### Results for crystals that contain gold: Young's modulus, transverse speed of sound and mean nearest-neighbour distance

Below you find the Young's modulus, transverse speed of sound and mean nearest-neighbour distance for 7 crystals that contain gold. The numbers are calculated values. We used PET-MAD-S 1.6 in UPET.

| crystal | Young's modulus (GPa) | transverse speed of sound (km/s) | mean nearest-neighbour distance (Å) |
|---|---|---|---|
| Au2Bi (cubic Laves) | 51.9 | 1.09 | 3.0055 |
| AuPb4 (Ccce) | 21.3 | 0.81 | 2.9900 |
| KNaAu4 (P6_3mc) | 66.5 | 1.51 | 2.9618 |
| AuPd3 (Cu3Au type) | 105.7 | 1.67 | 2.8075 |
| Li2Ag3Au3 (P-3m1) | 61.3 | 1.38 | 2.7747 |
| InCu2Au (P-3m1) | 69.0 | 1.48 | 2.6728 |
| GaAuAsP (Pm) | 54.2 | 1.67 | 2.3769 |

Crystals with a higher transverse speed of sound tend to have a higher Young's modulus as well. The tendency does not always hold. For GaAuAsP the transverse speed of sound is 1.67 km/s, for InCu2Au it is 1.48 km/s. The Young's modulus of GaAuAsP is 54.2 GPa, which is lower than the 69.0 GPa of InCu2Au. Of all crystals here, AuPd3 has the highest Young's modulus: 105.7 GPa. AuPb4 has the lowest Young's modulus: 21.3 GPa.